**Calculated elastic constant C11 and Young's modulus of crystals of three elements**

All values in the table are calculated. They cover the elastic constant C11 and Young's modulus of 6 crystals of three elements and come from EAM runs in LAMMPS.

```
crystal,C11 (GPa),Young's modulus (GPa)
FeNi3Pd2 (P4mm),221,136.34
CoCu2Pt (P4mm),224,136.83
CoNiCu2 (P3m1),245,158.79
Co2Ni2Pt (R-3m),275,165.69
Co2NiCu (P-6m2),263,173.57
Co3Ni4Cu (P4mm),298,193.71
```

The elastic constant C11 generally follows the Young's modulus: where one is higher, the other is usually higher. Not every pair fits. Co2NiCu has a Young's modulus of 173.57 GPa and Co2Ni2Pt one of 165.69 GPa, yet the elastic constant C11 of Co2NiCu (263 GPa) is lower than that of Co2Ni2Pt (275 GPa). The highest Young's modulus belongs to Co3Ni4Cu (193.71 GPa), the lowest Young's modulus to FeNi3Pd2 (136.34 GPa).